The following data cover 9 films that contain oxygen. For each crystal they give the band gap and electron affinity, calculated with WC in Quantum ESPRESSO 7.5. The geometries used here come from an earlier relaxation with PBEsol.

| crystal | crystal structure | film | band gap (eV) | electron affinity (eV) |
|---|---|---|---|---|
| Y2Si2O7(110) | C2/m | 16.1 Å | 4.31 | 2.046 |
| La2Zn2SbPO2(100) | – | 8 Å, P at the surface | 0.60 | 2.190 |
| HfO2(001) | rutile | 6.4 Å | 4.23 | 2.222 |
| YPO4(100) | – | 10 Å, O at the surface | 5.02 | 2.260 |
| LaZnSbO(100) | – | 8 Å, Sb at the surface | 0.51 | 2.473 |
| Y3P3Se2O10(100) | – | 10 Å, Se at the surface | 1.89 | 2.689 |
| Sc2O3(0001) | – | 7 Å, O at the surface | 4.82 | 3.613 |
| SiGeN2O(010) | Cm | 8.9 Å | 1.96 | 4.613 |
| ZnO(10-10) | wurtzite | 11.2 Å | 0.86 | 4.982 |

ZnO(10-10) shows the largest electron affinity in the table, with 4.982 eV. Y2Si2O7(110) lies at the other end, with 2.046 eV. Knowing the band gap of a crystal in this table says little about its electron affinity. Averaged over the 3 crystals that contain yttrium, the electron affinity is 2.332 eV. For the rest of the table the mean is 3.349 eV.